The band gaps in this table were calculated for 6 crystals that contain sulfur with G0W0@PBE. The calculations were run in VASP. All structures used here had first been relaxed with r2SCAN. The mean atomic mass follows from the formula, so it is not a calculated result.

| crystal | structure | band gap (eV) | mean atomic mass (u) |
|---|---|---|---|
| K2S | antifluorite | 3.99 | 37 |
| Li2YScS4 | C2/m | 3.19 | 34 |
| BaHfSO2 | P4/mmm | 3.06 | 76 |
| Bi4SeS3I4 | Pm | 2.48 | 127 |
| NaBiS2 | R-3m | 2.17 | 74 |
| ZnPbS2 | P-4m2 | 1.24 | 84 |

Where the band gap is larger, the mean atomic mass is mostly lower. For K2S (band gap 3.99 eV, mean atomic mass 37 u) and Li2YScS4 (band gap 3.19 eV, mean atomic mass 34 u), the tendency fails: the larger band gap belongs to K2S, yet its mean atomic mass is higher. Of all entries, ZnPbS2 has the smallest band gap at 1.24 eV, and K2S the largest at 3.99 eV.